For 10 films that contain niobium, the mean nearest-neighbour distance and density of states near the Fermi level were calculated with r2SCAN, using VASP 6.6.1, and the results are collected in the following table.

| crystal | crystal structure | film | mean nearest-neighbour distance (Å) | DOS within 0.2 eV of the Fermi level (states/eV per atom) |
|---|---|---|---|---|
| Zr3HfNbN5(010) | Imm2 | 4.5 Å | 2.19 | 0.48 |
| NbO2(100) | C2/m | 6.1 Å | 1.91 | 0.52 |
| NbRh(110) | P4/mmm | 8.0 Å | 2.73 | 1.12 |
| Nb2Mo3(110) | I4/mmm | 9.0 Å | 2.68 | 0.72 |
| Nb3Al8(100) | C2/m | 13.8 Å | 2.70 | 0.34 |
| NbAlRu2(110) | Heusler | 6.5 Å | 2.60 | 0.71 |
| NbW3(010) | Cmmm | 9.0 Å | 2.71 | 0.68 |
| TiNbO4(100) | I-4m2 | 5.9 Å | 1.90 | 0.21 |
| Ta2NbC3(001) | Cmcm | 8.9 Å | 2.13 | 0.31 |
| Ta3NbC4(010) | C2/m | 7.9 Å | 2.14 | 0.44 |

On the whole, a higher density of states near the Fermi level is accompanied by a larger mean nearest-neighbour distance, though some exceptions occur. If NbO2(100) is compared with Nb3Al8(100), the tendency is seen to be reversed. The density of states near the Fermi level of NbO2(100) (0.52 states/eV per atom) is higher than that of Nb3Al8(100) (0.34 states/eV per atom), whereas its mean nearest-neighbour distance (1.91 Å) is smaller than that of Nb3Al8(100) (2.70 Å). The largest mean nearest-neighbour distance in the table is found for NbRh(110), at 2.73 Å, and the smallest mean nearest-neighbour distance for TiNbO4(100), at 1.90 Å.